This table covers 7 crystals of space group C2/c that contain oxygen. Its columns give the band gaps, computed with PBE using VASP 6.6.1. All structures had already been relaxed with PBEsol. The values here were calculated on those structures. The mean atomic mass is the exception among the columns. It follows from the formula alone.

```
crystal	band gap (eV)	mean atomic mass (u)
LiMn2O3	0.0	27.5
InCuW2O8	0.7	56.2
GaCuW2O8	0.8	52.4
ScCuW2O8	0.8	50.3
Ca2In2O5	1.1	43.3
MgZnO2	2.2	30.4
Sr2ScTaO6	3.5	49.7
```

The mean atomic mass and the band gap do not track each other here. Knowing one tells you little about the other. ScCuW2O8 and Sr2ScTaO6 almost match in mean atomic mass: 50.3 u against 49.7 u. In band gap they differ clearly: 0.8 eV against 3.5 eV. Sr2ScTaO6 has the largest band gap here, 3.5 eV. LiMn2O3 has the smallest, 0.0 eV.